Crystals that contain oxygen, calculated volume per atom and formation energy

Values of volume per atom and formation energy for 10 crystals that contain oxygen are given below. They were calculated with SevenNet 0.13.0 at the SevenNet-l3i5+D3(BJ) level. Unlike the other columns, the mean atomic mass follows directly from the formula.

```
crystal               structure  volume per atom (Å³)  mean atomic mass (u)  formation energy (eV/atom)
Ag2C2SN2O                    Pm                  16.9                  39.5                        0.01
GeO2                       C2/c                  15.2                  34.9                       -1.61
GeSnO4                   P2_1/c                  10.9                  42.6                       -1.70
GaInO3                   Cmc2_1                  12.8                  46.5                       -1.72
Mg6Zn4CdHgO12                P1                  12.8                  38.0                       -1.92
CaSnO3                     Pnma                  12.6                  41.4                       -2.38
Li4TaNb3O12                  R3                  10.7                  34.0                       -2.57
KNaTa2O6                 P4/mmm                  12.7                  52.0                       -2.71
KTaO3          cubic perovskite                  12.9                  53.6                       -2.74
NaZr2AlO6                  Pmm2                  13.3                  32.8                       -2.80
```

Of all crystals listed, Ag2C2SN2O has the largest volume per atom (16.9 Å³) and Li4TaNb3O12 the smallest (10.7 Å³). We find no clear trend of the volume per atom with the formation energy in this set.